### Bromine-doped crystals that contain sulfur: substitution energy and distance to the site's neighbours

The table below lists the substitution energy and distance to the site's neighbours of 11 bromine-doped crystals that contain sulfur, as calculated with SevenNet-0+D3(BJ) in SevenNet.

```
crystal	crystal structure	defect	substitution energy (eV)	mean distance to neighbours (Å)
W3MoS8	Pmm2	Br-doped, cell of 24 atoms	0.70	2.6166
WMoSe2S2	P3m1	Br-doped, cell of 24 atoms	0.49	2.6114
Zn2SeS	Pmn2_1	Br-doped, cell of 32 atoms	0.31	2.6018
Ga2In2SeS3	P3m1	Br-doped, cell of 32 atoms	-0.15	2.7745
Cd8Se3S5	P3m1	Br-doped, cell of 48 atoms	-0.28	2.8693
Hf4TeSe6S	Pm	Br-doped, cell of 24 atoms	-0.32	2.7389
Ga2SeS	P3m1	Br-doped, cell of 32 atoms	-0.36	2.5934
ZrHf3Se5S3	Cm	Br-doped, cell of 24 atoms	-0.49	2.7288
HfSeS	P3m1	Br-doped, cell of 27 atoms	-0.57	2.7356
SnS2	CdI2 type	Br-doped, cell of 27 atoms	-0.65	2.8275
Ga4TeSeS2	P3m1	Br-doped, cell of 32 atoms	-1.19	2.6021
```

The distance to the site's neighbours is largest for Br-doped Cd8Se3S5, at 2.8693 Å, and smallest for Br-doped Ga2SeS, at 2.5934 Å. Within this set of crystals, the substitution energy does not appear to depend on the distance to the site's neighbours in any systematic way. For Br-doped Ga2SeS and Br-doped Ga4TeSeS2 the distance to the site's neighbours is practically the same (2.5934 Å and 2.6021 Å), whereas the substitution energy is not (-0.36 eV and -1.19 eV).

Defect energies are reported for neutral defects, with atoms exchanged against the pure elements.